**Density and volume per atom for a set of crystals that contain vanadium**

The following 10 crystals that contain vanadium were calculated with PBE in GPAW 26.7.0, and the table gives their density and volume per atom.

| crystal | density (g/cm³) | volume per atom (Å³) |
|---|---|---|
| Ta2NbVO10 (Amm2) | 4.7 | 16.74 |
| ScVSbP (P6_3mc) | 5.5 | 18.69 |
| ScVGe4 (F222) | 6.5 | 16.52 |
| YVCoAg (Amm2) | 6.6 | 19.43 |
| Ta2V2Si7Ge (Imm2) | 7.1 | 14.19 |
| HfVGa4 (Pmmm) | 8.4 | 16.74 |
| HfVB2 (P4/mmm) | 8.6 | 12.10 |
| Hf2VC3 (C2/m) | 10.7 | 11.46 |
| HfTaVC3 (C2/c) | 11.2 | 11.03 |
| VWN2 (P3m1) | 11.5 | 9.53 |

There is a tendency for the volume per atom to be smaller in crystals whose density is higher, with some exceptions. The tendency does not hold for YVCoAg compared with Ta2NbVO10. With a higher density (6.6 g/cm³, against 4.7 g/cm³ for Ta2NbVO10), YVCoAg has a larger volume per atom, 19.43 Å³ against 16.74 Å³.

The mean atomic mass of YVCoAg is 76.7 u, against 47.6 u for Ta2NbVO10. This outweighs the larger volume per atom of YVCoAg, so YVCoAg is the denser of the two, density being mean atomic mass over volume per atom. Averaged over the 4 crystals that contain hafnium, the volume per atom is 12.83 Å³, against 15.85 Å³ for the remaining crystals. At the upper end of the volume per atom range is YVCoAg with 19.43 Å³. At the lower end is VWN2 with 9.53 Å³.